## Point defects in crystals that contain selenium and their calculated distance to the site's neighbours, change in volume per atom and density of states near the Fermi level

The table summarizes the distance to the site's neighbours, change in volume per atom and density of states near the Fermi level computed for 11 point defects in crystals that contain selenium, using the PBE+D3(BJ) method as implemented in VASP.

| crystal | crystal structure | defect | mean distance to neighbours (Å) | change in volume (%) | DOS within 0.4 eV of the Fermi level (states/eV per atom) |
|---|---|---|---|---|---|
| Zr2Pt3Se8S2 | P-3m1 | Br-doped, cell of 45 atoms | 2.8357 | 1.02 | 0.206 |
| ZrTiSe2S2 | P-3m1 | 12.5% P | 2.4333 | -1.49 | 0.228 |
| Pt3Se5S | P3m1 | 5% Cl | 2.5683 | 0.49 | 0.285 |
| Nb2W2Se7S | Pm | Br-doped, cell of 24 atoms | 2.6599 | 0.47 | 0.291 |
| PtSe2 | CdI2 type | Cl-doped, cell of 27 atoms | 2.5928 | 0.53 | 0.305 |
| TiPtSnSe6 | P3m1 | Cl-doped, cell of 36 atoms | 2.7649 | 0.63 | 0.308 |
| TaWSe4 | P-6m2 | 6.25% Bi | 3.0020 | 2.21 | 0.309 |
| Sn2TeSeS2 | P3m1 | 12.5% As | 2.6942 | -1.18 | 0.335 |
| VMoSe2S2 | P3m1 | Br-doped, cell of 24 atoms | 2.5776 | -0.87 | 0.372 |
| TaSe2 | P6_3/mmc | Bi-doped, cell of 36 atoms | 2.9565 | 0.64 | 0.546 |
| Ti2TeSe2S | P-3m1 | 8.33% P | 2.3820 | -0.53 | 0.585 |

- The upper end of the distance to the site's neighbours range is occupied by TaWSe4 with 6.25% Bi (3.0020 Å) and the lower end by Ti2TeSe2S with 8.33% P (2.3820 Å).
- In most cases, the distance to the site's neighbours is larger where the change in volume per atom is larger.
- One counterexample is found in Pt3Se5S with 5% Cl, whose change in volume per atom is larger than that of Sn2TeSeS2 with 12.5% As (0.49 % against -1.18 %) while its distance to the site's neighbours is smaller (2.5683 Å against 2.6942 Å).
- The 7 crystals that contain sulfur show a mean distance to the site's neighbours of 2.5930 Å, compared with 2.8291 Å for the remaining ones.